Change in volume per atom and distance to the site's neighbours of mercury-doped crystals that contain sulfur

For each of 11 mercury-doped crystals that contain sulfur, the change in volume per atom and distance to the site's neighbours were calculated with Stillinger-Weber in LAMMPS and entered in the table below.

| crystal | crystal structure | defect | change in volume (%) | mean distance to neighbours (Å) |
|---|---|---|---|---|
| CdS | I-4m2 | Hg-doped, +2% biaxial strain in the (001) plane, cell of 32 atoms | -0.1 | 2.5704 |
| Zn4Cd2Te3S3 | Cm | Hg-doped, cell of 36 atoms | 0.0 | 2.6251 |
| Cd2SeS | P3m1 | Hg-doped, −2.4% biaxial strain in the (0001) plane, cell of 36 atoms | 0.1 | 2.5805 |
| CdZnS2 | P3m1 | Hg-doped, cell of 32 atoms | 0.1 | 2.4987 |
| Cd4TeSe2S | P3m1 | Hg-doped, cell of 32 atoms | 0.1 | 2.6132 |
| ZnCd2S3 | P3m1 | Hg-doped, cell of 24 atoms | 0.2 | 2.5142 |
| Zn3CdS4 | P-43m | Hg-doped, cell of 32 atoms | 1.3 | 2.5090 |
| ZnS | P6_3mc | Hg-doped, cell of 48 atoms | 1.4 | 2.4870 |
| Zn2Cd2SeS3 | P3m1 | Hg-doped, cell of 32 atoms | 1.6 | 2.5345 |
| Zn4SeS3 | R3m | Hg-doped, cell of 32 atoms | 1.7 | 2.5014 |
| Zn2CdS3 | R3 | Hg-doped, cell of 24 atoms | 1.8 | 2.4983 |

The change in volume per atom and the distance to the site's neighbours broadly run against each other: crystals whose change in volume per atom is larger mostly have a smaller distance to the site's neighbours. Hg-doped Zn2Cd2SeS3 and Hg-doped CdZnS2 do not fit the pattern. With 1.6 %, Hg-doped Zn2Cd2SeS3 has a larger change in volume per atom than Hg-doped CdZnS2 with 0.1 %, yet the distance to the site's neighbours of Hg-doped Zn2Cd2SeS3 (2.5345 Å) is larger than that of Hg-doped CdZnS2 (2.4987 Å).